The density, effective electron mass, formation energy and effective hole mass of crystals of space group P1 compared

The density, effective electron mass, formation energy and effective hole mass of 14 crystals of space group P1 were calculated with PBEsol in VASP, and the results are collected in the following table.

| crystal | density (g/cm³) | electron mass (mₑ) | formation energy (eV/atom) | hole mass (mₑ) |
|---|---|---|---|---|
| Zn6AlGa2BN8 | 4.7 | 0.25 | -0.275 | 1.07 |
| Ga6In2SbAsP6 | 4.7 | 0.07 | -0.284 | 0.13 |
| AlGaInAs3 | 4.9 | 0.04 | -0.301 | 0.10 |
| Ga4InAs2P3 | 4.8 | 0.06 | -0.326 | 0.14 |
| Ga5InAs2P4 | 4.7 | 0.11 | -0.328 | 0.20 |
| Al3Ga2InAs6 | 4.6 | 0.06 | -0.346 | 0.15 |
| Mg3ZnSi4P8 | 2.5 | 0.32 | -0.377 | 0.41 |
| Zn2CdHg2PbS6 | 6.9 | 0.57 | -0.404 | 0.51 |
| MgZn3Hg2Se6 | 6.1 | 0.06 | -0.588 | 0.15 |
| Rb2Au2ICl5 | 4.8 | 0.15 | -1.027 | 0.20 |
| ScAl3B2N6 | 3.5 | 0.67 | -1.328 | 0.77 |
| BPSO3 | 2.6 | 1.16 | -1.806 | 2.12 |
| Sc2AlGa4InO12 | 5.1 | 0.31 | -2.425 | 5.09 |
| ScAl4Ga2InO12 | 4.6 | 0.34 | -2.668 | 4.41 |

The effective electron mass and the effective hole mass tend to rise together: where the effective electron mass is larger, the effective hole mass is usually larger too. A case that runs against it is ScAl3B2N6, whose effective electron mass of 0.67 mₑ exceeds the 0.31 mₑ of Sc2AlGa4InO12, while its effective hole mass of 0.77 mₑ is smaller than the value for Sc2AlGa4InO12, 5.09 mₑ.

Once more the tendency fails for Ga6In2SbAsP6 and Al3Ga2InAs6. Of the two, Ga6In2SbAsP6 shows the larger effective electron mass, 0.07 mₑ against 0.06 mₑ, but Ga6In2SbAsP6's effective hole mass of 0.13 mₑ is smaller than the value of 0.15 mₑ obtained for Al3Ga2InAs6. For the 3 crystals that contain oxygen, the effective hole mass averages 3.87 mₑ, whereas the remaining crystals have a mean of 0.35 mₑ.